# Data for crystals that contain palladium: degree of spin polarisation near the Fermi level and mean nearest-neighbour distance

Values of degree of spin polarisation near the Fermi level and mean nearest-neighbour distance are given for 7 crystals that contain palladium. They were obtained from optB86b-vdW calculations run in VASP 6.6.1.

| crystal | structure | degree of spin polarisation (%) | mean nearest-neighbour distance (Å) |
|---|---|---|---|
| MnFePd6 | P4/mmm | 14.3 | 2.7197 |
| Zr2FePd3 | R-3m | 36.2 | 2.6944 |
| InCoAgPd | P3m1 | 50.6 | 2.6877 |
| MnPdSb | half-Heusler | 59.7 | 2.6711 |
| Fe2PdPt | P4/mmm | 50.7 | 2.6655 |
| FePd | CsCl type | 86.0 | 2.6152 |
| FeCo2Pd | P2/m | 68.8 | 2.5634 |

No crystal in the table exceeds FePd in degree of spin polarisation near the Fermi level (86.0 %), and none falls below MnFePd6 (14.3 %). A larger mean nearest-neighbour distance mostly goes with a lower degree of spin polarisation near the Fermi level in these crystals. A deviation: MnPdSb has mean nearest-neighbour distance 2.6711 Å and degree of spin polarisation near the Fermi level 59.7 %, while Fe2PdPt has mean nearest-neighbour distance 2.6655 Å and degree of spin polarisation near the Fermi level 50.7 %. Although the mean nearest-neighbour distance of MnPdSb is larger, its degree of spin polarisation near the Fermi level is higher.